Results for crystals that contain bromine: band gap, formation energy and volume per atom

We calculate the band gap, formation energy and volume per atom of 21 crystals that contain bromine with PBE in Quantum ESPRESSO, and the table below gives the results.

| crystal | band gap (eV) | formation energy (eV/atom) | volume per atom (Å³) |
|---|---|---|---|
| BaPbAsBr (Pmm2) | 0.24 | -0.870 | 48.01 |
| Cs2InBiBr6 (Fm-3m) | 0.89 | -1.303 | 42.87 |
| CsPbBr3 (Pnma) | 2.90 | -1.420 | 40.26 |
| Cs2BrCl (P4mm) | 4.42 | -1.906 | 39.59 |
| Cs3SbAsBr9 (P3m1) | 2.04 | -1.254 | 39.11 |
| Cs2InBiBrCl5 (I4mm) | 1.41 | -1.438 | 39.10 |
| CsTlBrF (P4mm) | 2.78 | -1.775 | 37.89 |
| KScBr4 (Cmmm) | 2.42 | -1.804 | 37.01 |
| KBr (CsCl type) | 3.91 | -1.770 | 32.58 |
| KGe2Br5 (I4/mcm) | 2.11 | -0.959 | 32.56 |
| Cs2TiWBr6 (P-3m1) | 0.00 | -1.087 | 32.50 |
| KLaBrCl3 (R3m) | 3.91 | -2.221 | 32.44 |
| Tl2BrCl (P4mm) | 2.05 | -0.956 | 31.26 |
| K2BrCl (P4mm) | 4.03 | -1.839 | 30.25 |
| K4H3Br (Pm-3m) | 3.24 | -0.550 | 29.23 |
| ZnHgAsBr (P3m1) | 0.00 | -0.303 | 28.76 |
| MgZnBr4 (Cmmm) | 2.14 | -1.183 | 27.40 |
| Mg3Br4F2 (I4/mmm) | 3.32 | -2.078 | 26.25 |
| Cd4CBr4 (I4/mmm) | 0.00 | -0.117 | 22.49 |
| Ta4AsBr (P4mm) | 0.00 | -0.196 | 20.85 |
| CsKBrNO8 (I-4m2) | 0.00 | -0.252 | 18.58 |

Crystals with a higher formation energy mostly have a smaller band gap. K4H3Br and Cs2InBiBrCl5 go against this tendency. The formation energy of K4H3Br is higher (-0.550 eV/atom against -1.438 eV/atom), yet its band gap is larger (3.24 eV against 1.41 eV).

The comparison of KGe2Br5 with Cs2InBiBr6 gives a further exception. Although KGe2Br5 has the higher formation energy, with -0.959 eV/atom against -1.303 eV/atom, its band gap (2.11 eV) is larger than the value for Cs2InBiBr6 (0.89 eV). The formation energy is highest for Cd4CBr4, at -0.117 eV/atom, and lowest for KLaBrCl3, at -2.221 eV/atom. Among the crystals that contain arsenic, 4 in all, the mean formation energy is -0.656 eV/atom. For the rest it is -1.333 eV/atom. Calculated with PBE, volumes tend to exceed measured ones slightly, and densities fall slightly short.